## Calculated surface energy, work function and mean nearest-neighbour distance of films with (110) faces

This table holds calculated surface energy, work function and mean nearest-neighbour distance for 9 films with (110) faces. The method was WC, and the program was SIESTA.

| crystal | crystal structure | film | surface energy (J/m²) | work function (eV) | mean nearest-neighbour distance (Å) |
|---|---|---|---|---|---|
| ZnNi(110) | P4/mmm | 11.5 Å | 2.30 | 4.4 | 2.448 |
| SrLi4N2(110) | I4_1/amd | 4.0 Å | 1.61 | 2.4 | 2.023 |
| Al3Rh(110) | P4/mmm | 4.0 Å | 1.72 | 4.3 | 2.607 |
| BaCa(110) | CsCl type | 9.8 Å | 0.60 | 1.1 | 3.826 |
| LiPd2Sb(110) | Heusler | 11.3 Å | 0.97 | 4.1 | 2.666 |
| NiCu2(110) | Immm | 10.2 Å | 2.21 | 5.0 | 2.453 |
| GeSnTe2(110) | P4/mmm | 15.3 Å | 0.28 | 4.0 | 2.952 |
| FeN(110) | zinc blende | 7.5 Å | 1.77 | 5.0 | 1.777 |
| FeNi(110) | P4/mmm | 7.0 Å | 3.07 | 4.3 | 2.431 |

A higher surface energy usually goes with a larger work function in this table. The trend fails for FeNi(110) against FeN(110). Surface energy: 3.07 J/m² and 1.77 J/m². Work function: 4.3 eV and 5.0 eV. The work function of FeNi(110) is smaller despite the higher surface energy.